Here is what I got for 7 crystals that contain iodine. The table lists their density, band gap and volume per atom, all calculated with PBE+D3 in CP2K.

```
crystal,structure,density (g/cm³),band gap (eV),volume per atom (Å³)
Ag2IBr,Imma,6.658,0.58,26.346
Ag2IBr,Imm2,6.646,0.56,26.393
BiAsPI,P3m1,6.635,0.00,27.643
AgI,P4/nmm,6.142,1.32,31.736
KIO3,R3m,3.859,1.84,18.418
Rb2IBr,P4/mmm,3.789,3.09,41.381
BaLi4Se2I2,P4/mmm,3.602,1.37,29.548
```

I get the largest band gap for Rb2IBr, 3.09 eV, and the smallest band gap for BiAsPI, 0.00 eV. Crystals with a higher density mostly have a smaller band gap, though not in every case. I'd point to Ag2IBr (Imma) and BiAsPI as one exception. The density is 6.658 g/cm³ for Ag2IBr (Imma) and 6.635 g/cm³ for BiAsPI, while the band gap is 0.58 eV for Ag2IBr (Imma) and 0.00 eV for BiAsPI, so the band gap of Ag2IBr (Imma) is larger despite its higher density. KIO3 and Rb2IBr are a good example that a similar density doesn't mean a similar band gap. The density values are 3.859 g/cm³ and 3.789 g/cm³, the band gap values 1.84 eV and 3.09 eV.